The distance to the site's neighbours, maximum gap near the Fermi level and change in volume per atom of 11 scandium-doped crystals that contain oxygen are listed in the table below. All values were calculated with PBEsol in VASP.

| crystal | crystal structure | defect | mean distance to neighbours (Å) | max. gap near the Fermi level (eV) | change in volume (%) |
|---|---|---|---|---|---|
| La2Pt2O7 | Fd-3m | Sc-doped, cell of 44 atoms | 2.3218 | 0.91 | -2.264 |
| Y2Si2O7 | C2/m | Sc-doped, cell of 33 atoms | 2.1212 | 4.85 | -2.208 |
| YH3O3 | P6_3 | Sc-doped, cell of 28 atoms | 2.3668 | 3.94 | -2.082 |
| LaYAl2O6 | Imm2 | Sc-doped, cell of 40 atoms | 2.5912 | 3.81 | -1.393 |
| GaIn3O6 | R3 | Sc-doped, cell of 40 atoms | 2.1386 | 1.58 | -0.507 |
| SrHf2PbO6 | I-42m | Sc-doped, cell of 40 atoms | 2.0914 | 3.36 | -0.439 |
| Zr3HfO8 | Pmm2 | Sc-doped, cell of 24 atoms | 2.0902 | 4.05 | -0.246 |
| Ba2TiSnO6 | Fm-3m | Sc-doped, cell of 40 atoms | 2.1129 | 2.85 | 0.323 |
| SrTiO3 | cubic perovskite | Sc-doped, cell of 40 atoms | 2.0338 | 1.87 | 1.854 |
| CuCrO2 | C2/m | Sc-doped, cell of 32 atoms | 2.0831 | 1.16 | 2.483 |
| LaAlO3 | R-3c | Sc-doped, cell of 40 atoms | 2.0314 | 4.17 | 2.788 |

Crystals with a larger distance to the site's neighbours tend to have a smaller change in volume per atom. The tendency does not hold for Sc-doped LaYAl2O6 and Sc-doped La2Pt2O7. With a distance to the site's neighbours of 2.5912 Å, Sc-doped LaYAl2O6 exceeds Sc-doped La2Pt2O7 (2.3218 Å), but its change in volume per atom, -1.393 %, is larger than that of Sc-doped La2Pt2O7, -2.264 %. When the table is divided into the 3 crystals that contain yttrium and the others, mean changes in volume per atom of -1.894 % and 0.499 % are found, respectively.